**Results for crystals that contain carbon: bulk modulus, elastic constant C44, Young's modulus and density**

The table lists bulk modulus, elastic constant C44, Young's modulus and density for 7 crystals that contain carbon, calculated with optB88-vdW in VASP.

| crystal | structure | bulk modulus (GPa) | C44 (GPa) | Young's modulus (GPa) | density (g/cm³) |
|---|---|---|---|---|---|
| HfC | rock salt | 243.47 | 172.2 | 444.43 | 12.6 |
| TaC | zinc blende | 225.61 | 86.6 | 219.39 | 11.3 |
| SiC | wurtzite | 211.68 | 154.2 | 435.61 | 3.2 |
| HfC | zinc blende | 161.21 | 58.4 | 83.93 | 9.9 |
| GeCO4 | I-4 | 64.84 | 51.3 | 91.93 | 3.7 |
| CO2 | rutile | 10.66 | 9.5 | 11.89 | 1.8 |
| Se2C | rutile | 6.57 | 3.0 | 5.33 | 3.1 |

Of all entries, HfC (rock salt) shows the highest density (12.6 g/cm³) and CO2 the lowest (1.8 g/cm³). A higher bulk modulus mostly goes with a higher density in this table. SiC and HfC (zinc blende) do not follow this tendency. SiC has the higher bulk modulus (211.68 GPa against 161.21 GPa), but its density is lower (3.2 g/cm³ against 9.9 g/cm³).